Gold-doped crystals: change in volume per atom, density of states near the Fermi level and distance to the site's neighbours

For 12 gold-doped crystals, change in volume per atom, density of states near the Fermi level and distance to the site's neighbours were computed with VASP at the PBEsol level and are collected below.

```json
[
  {"crystal": "AlRu", "crystal structure": "P4/mmm", "defect": "Au-doped, +3% biaxial strain in the (001) plane, cell of 32 atoms", "change in volume (%)": 0.671, "DOS within 0.4 eV of the Fermi level (states/eV per atom)": 0.67, "mean distance to neighbours (Å)": 2.823},
  {"crystal": "PtSn", "crystal structure": "NiAs type", "defect": "Au-doped, cell of 32 atoms", "change in volume (%)": 0.728, "DOS within 0.4 eV of the Fermi level (states/eV per atom)": 0.37, "mean distance to neighbours (Å)": 2.788},
  {"crystal": "LaCu4Pd", "crystal structure": "R3m", "defect": "Au-doped, cell of 24 atoms", "change in volume (%)": 0.905, "DOS within 0.4 eV of the Fermi level (states/eV per atom)": 0.46, "mean distance to neighbours (Å)": 2.814},
  {"crystal": "Al5Cu", "crystal structure": "Cmmm", "defect": "Au-doped, cell of 36 atoms", "change in volume (%)": 1.004, "DOS within 0.4 eV of the Fermi level (states/eV per atom)": 0.36, "mean distance to neighbours (Å)": 2.811},
  {"crystal": "CoPdSi4", "crystal structure": "P4/mmm", "defect": "Au-doped, cell of 24 atoms", "change in volume (%)": 1.318, "DOS within 0.4 eV of the Fermi level (states/eV per atom)": 0.24, "mean distance to neighbours (Å)": 2.542},
  {"crystal": "Al3CoPtRu", "crystal structure": "P4mm", "defect": "Au-doped, cell of 24 atoms", "change in volume (%)": 1.541, "DOS within 0.4 eV of the Fermi level (states/eV per atom)": 0.37, "mean distance to neighbours (Å)": 2.787},
  {"crystal": "Al4Co2AgRu", "crystal structure": "R-3m", "defect": "Au-doped, cell of 32 atoms", "change in volume (%)": 2.047, "DOS within 0.4 eV of the Fermi level (states/eV per atom)": 0.50, "mean distance to neighbours (Å)": 2.802},
  {"crystal": "In2Ni", "crystal structure": "I4/mcm", "defect": "Au-doped, cell of 24 atoms", "change in volume (%)": 2.164, "DOS within 0.4 eV of the Fermi level (states/eV per atom)": 0.48, "mean distance to neighbours (Å)": 2.809},
  {"crystal": "NiCuSi", "crystal structure": "half-Heusler", "defect": "Au-doped, cell of 24 atoms", "change in volume (%)": 2.201, "DOS within 0.4 eV of the Fermi level (states/eV per atom)": 0.47, "mean distance to neighbours (Å)": 2.423},
  {"crystal": "CaMgNi4", "crystal structure": "F-43m", "defect": "Au-doped, cell of 24 atoms", "change in volume (%)": 2.648, "DOS within 0.4 eV of the Fermi level (states/eV per atom)": 0.87, "mean distance to neighbours (Å)": 2.556},
  {"crystal": "NbCo2", "crystal structure": "cubic Laves", "defect": "Au-doped, cell of 24 atoms", "change in volume (%)": 2.815, "DOS within 0.4 eV of the Fermi level (states/eV per atom)": 1.49, "mean distance to neighbours (Å)": 2.466},
  {"crystal": "Co3NiSi8", "crystal structure": "Cmmm", "defect": "Au-doped, cell of 24 atoms", "change in volume (%)": 4.141, "DOS within 0.4 eV of the Fermi level (states/eV per atom)": 0.21, "mean distance to neighbours (Å)": 2.487}
]
```

Across the set, density of states near the Fermi level spans 0.21 states/eV per atom (Au-doped Co3NiSi8) to 1.49 states/eV per atom (Au-doped NbCo2). In this set, density of states near the Fermi level and change in volume per atom appear unrelated.